Listed here are 8 crystals of space group I4/mmm that contain oxygen with their formation energy, band gap and volume per atom. The values come from calculations with PBE, run in VASP 6.6.1.

| crystal | formation energy (eV/atom) | band gap (eV) | volume per atom (Å³) |
|---|---|---|---|
| Si2Bi2O | −0.2965 | 0.0 | 30.66 |
| Si2Sb2O | −0.3715 | 0.0 | 27.38 |
| KAgO | −0.8293 | 1.5 | 23.10 |
| Si2As2O | −0.5565 | 0.0 | 22.07 |
| Si2P2O | −0.6663 | 0.0 | 19.42 |
| V2O5 | −2.1298 | 0.0 | 15.62 |
| Ba2Sc2CuO6 | −2.4048 | 0.0 | 15.07 |
| K2La2V3O10 | −2.6858 | 0.0 | 12.92 |

Of the crystals listed, Si2Bi2O has the largest volume per atom, 30.66 Å³, and K2La2V3O10 the smallest, 12.92 Å³. The volume per atom and the formation energy mostly rise together in this table. KAgO runs against this tendency: its volume per atom of 23.10 Å³ is larger than that of Si2As2O (22.07 Å³), yet its formation energy, −0.8293 eV/atom, is lower than the −0.5565 eV/atom of Si2As2O.

Band gaps calculated with PBE are usually smaller than measured ones.